This table gives calculated distance to the site's neighbours and change in volume per atom of 9 point defects in crystals that contain sulfur. The calculations were done with TPSS in VASP 6.6.1.

```
crystal,crystal structure,defect,mean distance to neighbours (Å),change in volume (%)
NaS,Cmcm,"25% Ca, +1.5% biaxial strain in the (11-20) plane",2.922,-2.937
PbS,rock salt,6.25% Mg,2.769,-1.857
CdHgTeS,Cm,"12.5% Ga, +1.5% biaxial strain in the (11-20) plane",2.512,-0.140
ReTeS,F-43m,25% As,2.490,0.295
Hg5Te4S,R3m,8.33% Cl,3.044,0.779
CdS,zinc blende,"Se-doped, cell of 32 atoms",2.663,0.848
K6ZnS4,P6_3mc,12.5% As,2.501,2.303
Sn2TeS3,Ima2,16.7% Cl,2.823,2.567
ZrWS2,Pmm2,25% Se,2.604,3.353
```

The table shows no clear relation between change in volume per atom and distance to the site's neighbours. Hg5Te4S with 8.33% Cl has the largest distance to the site's neighbours in the table (3.044 Å), and ReTeS with 25% As has the smallest distance to the site's neighbours (2.490 Å).